The following table summarises maximum shift of a host atom, defect formation energy, density of states near the Fermi level and outward shift of the neighbours for 7 germanium vacancies. The values were computed in the unnamed code at the PBE level.

| crystal | crystal structure | defect | max. shift of a host atom (Å) | defect formation energy (eV) | DOS within 0.4 eV of the Fermi level (states/eV per atom) | mean outward shift of neighbours (Å) |
|---|---|---|---|---|---|---|
| Ti2SiGe | C2/m | Ge vacancy, cell of 31 atoms | 0.15 | 1.96 | 0.68 | -0.06 |
| TiPdGe | P-62m | Ge vacancy (next to 3 Pd and 6 Ti), cell of 26 atoms | 0.63 | 2.92 | 0.71 | -0.06 |
| Si4GeSn3 | P2 | Ge vacancy, cell of 31 atoms | 0.67 | 1.57 | 0.23 | -0.32 |
| GePb3C2 | P3m1 | Ge vacancy, cell of 23 atoms | 0.72 | -1.42 | 0.28 | -0.33 |
| Si5Ge3SnC3 | Cm | Ge vacancy (site 2 of 3), cell of 23 atoms | 1.94 | 0.19 | 0.22 | -0.53 |
| Si2GeSnC2 | P3m1 | Ge vacancy (site 2 of 2), cell of 47 atoms | 1.87 | -1.07 | 0.09 | -0.56 |
| Ge3Pb | P-4m2 | Ge vacancy (next to 4 Ge), cell of 31 atoms | 0.63 | 1.46 | 0.36 | -0.58 |

Crystals with a larger outward shift of the neighbours tend to have a higher defect formation energy as well, though not without exceptions. One departure from this is found for the Ge vacancy in GePb3C2 compared with the Ge vacancy in Ge3Pb. The outward shift of the neighbours is larger for the Ge vacancy in GePb3C2 (-0.33 Å against -0.58 Å), but the defect formation energy is lower (-1.42 eV against 1.46 eV). If the table is divided, the 3 crystals that contain carbon give a mean outward shift of the neighbours of -0.47 Å, and the others give -0.26 Å.